## Films that contain tin: calculated work function and density of states near the Fermi level

The work function and density of states near the Fermi level of 6 films that contain tin were calculated with WC, using GPAW 26.7.0, and are collected in the table. Before these calculations, all structures were relaxed with PBE.

| crystal | crystal structure | film | work function (eV) | DOS within 0.2 eV of the Fermi level (states/eV per atom) |
|---|---|---|---|---|
| AuPdSn8(010) | C222 | 17.6 Å | 4.1 | 0.465 |
| HfSn2(0001) | – | 13 Å, Sn at the surface | 4.1 | 0.620 |
| Hf5Sn6Pb4(0001) | – | 13 Å, Pb at the surface | 4.0 | 0.722 |
| SnGeSiC(11-20) | R3m | 9.4 Å | 4.5 | 0.330 |
| IrSn4(110) | Ccce | 5.6 Å | 4.3 | 0.560 |
| In2AuSn2(001) | C2/m | 12.7 Å | 4.1 | 0.493 |

Hf5Sn6Pb4(0001) has the highest density of states near the Fermi level in the table (0.722 states/eV per atom), and SnGeSiC(11-20) the lowest density of states near the Fermi level (0.330 states/eV per atom). Across the table, work function and density of states near the Fermi level tend to run in opposite directions: crystals with a larger work function mostly have a lower density of states near the Fermi level. Comparing IrSn4(110) with AuPdSn8(010) gives a counterexample. The work function of IrSn4(110) (4.3 eV) exceeds that of AuPdSn8(010) (4.1 eV), while the density of states near the Fermi level of IrSn4(110) (0.560 states/eV per atom) is higher than that of AuPdSn8(010) (0.465 states/eV per atom).